We ran MACE-MPA-0 calculations in MACE 0.3.16 on 11 crystals that contain iridium and collected their elastic constant C13, minimum optical phonon frequency, shear modulus and maximum zone-centre phonon frequency without LO shift in the table below.

| crystal | C13 (GPa) | min. optical phonon at Γ (cm⁻¹) | shear modulus (GPa) | max. phonon at Γ, no LO shift (cm⁻¹) |
|---|---|---|---|---|
| Hf2Al3Ir (R-3m) | 99.14 | 57.0 | 81.3 | 389.89 |
| Al7Ir3WMo (P312) | 113.27 | 44.8 | 68.6 | 283.37 |
| NiCuIr (P3m1) | 118.54 | 96.2 | 96.3 | 239.14 |
| CoPd2IrGe2 (P4/nmm) | 125.59 | 21.0 | 29.9 | 272.17 |
| MnFe7Ni5Ir (P4mm) | 141.29 | 42.9 | 90.1 | 248.17 |
| NbIr2Mo5 (P-4m2) | 144.43 | 57.2 | 81.7 | 213.38 |
| CoIr2Si6 (P-3m1) | 154.86 | 56.7 | 31.9 | 356.01 |
| FeNi4Ir2Ge (P4/mmm) | 167.54 | 71.3 | 89.0 | 239.67 |
| CoIrRu2 (P-6m2) | 178.55 | 112.7 | 174.0 | 249.43 |
| VIrRuGe (P4mm) | 194.20 | 49.0 | 68.4 | 211.57 |
| NiPtIr6 (P-6m2) | 223.09 | 72.1 | 119.1 | 185.88 |

No crystal in the table has a shear modulus above that of CoIrRu2 (174.0 GPa) or below that of CoPd2IrGe2 (29.9 GPa). The minimum optical phonon frequency and the shear modulus mostly rise together here, with a few crystals out of step. For Hf2Al3Ir and MnFe7Ni5Ir the rule breaks down. The minimum optical phonon frequency is 57.0 cm⁻¹ for Hf2Al3Ir and 42.9 cm⁻¹ for MnFe7Ni5Ir, while the shear modulus is 81.3 GPa for Hf2Al3Ir and 90.1 GPa for MnFe7Ni5Ir, so the shear modulus of Hf2Al3Ir is lower. Another case is CoIr2Si6 against Al7Ir3WMo. With 56.7 cm⁻¹, CoIr2Si6 has a higher minimum optical phonon frequency than Al7Ir3WMo with 44.8 cm⁻¹, and still the shear modulus of CoIr2Si6, 31.9 GPa, is lower than that of Al7Ir3WMo, 68.6 GPa.